Data on crystals that contain aluminium: minimum direct gaps

Calculated with AM05 in SIESTA, the minimum direct gaps of 7 crystals that contain aluminium are set out below. All crystal structures were relaxed beforehand with PBEsol. Mean atomic masses are taken from the formulae and do not come from the calculations.

| crystal | minimum direct gap (eV) | mean atomic mass (u) |
|---|---|---|
| Al2O3 (R3m) | 4.125 | 20 |
| LaAl2BiO6 (Fm-3m) | 2.163 | 50 |
| AlAuO2 (R-3m) | 1.925 | 64 |
| YAl2InN4 (Pmmm) | 1.184 | 39 |
| AlSb (wurtzite) | 1.085 | 74 |
| AlInAsP (R3m) | 0.957 | 62 |
| YAlSe3 (R-3c) | 0.759 | 71 |

There is a general tendency for a larger minimum direct gap to be accompanied by a lower mean atomic mass. One departure from the tendency involves LaAl2BiO6 and YAl2InN4. Although LaAl2BiO6 has the larger minimum direct gap of the two, at 2.163 eV against 1.184 eV, its mean atomic mass of 50 u is higher than the 39 u of YAl2InN4. The values of minimum direct gap span the interval between YAlSe3, with 0.759 eV, and Al2O3, with 4.125 eV. For the 3 crystals that contain oxygen, the minimum direct gap averages 2.738 eV. The remaining entries average 0.996 eV.